### Properties of crystals of space group P4/mmm: mean nearest-neighbour distance, Poisson's ratio, bulk modulus and effective electron mass

For 11 crystals of space group P4/mmm, the mean nearest-neighbour distance, Poisson's ratio, bulk modulus and effective electron mass were computed with PBEsol using GPAW, and the results are given in the table.

```
crystal,mean nearest-neighbour distance (Å),Poisson's ratio,bulk modulus (GPa),electron mass (mₑ)
Li6BiSb,2.845,0.19,32,0.34
KLaZr2O6,2.212,0.28,167,0.56
BaSrZr2O6,2.246,0.25,160,0.48
CsPbBr2Cl,3.106,0.32,23,0.19
BaTiSO2,2.279,0.25,125,0.34
BaZr2PbO6,2.245,0.27,163,0.89
InTlI2,3.558,0.32,24,0.27
Li6BiAs,2.742,0.18,35,0.36
SrLi4Se2I2,2.687,0.31,24,0.56
ZrPbSeO2,2.366,0.29,111,0.12
Al2GaF9,1.833,0.27,133,0.65
```

Across the table, the bulk modulus is usually lower where the mean nearest-neighbour distance is larger. Compared with Al2GaF9, BaZr2PbO6 has a larger mean nearest-neighbour distance (2.245 Å versus 1.833 Å) but a higher bulk modulus (163 GPa versus 133 GPa), contrary to the general pattern. Of the crystals listed, KLaZr2O6 has the highest bulk modulus, at 167 GPa, and CsPbBr2Cl has the lowest, at 23 GPa.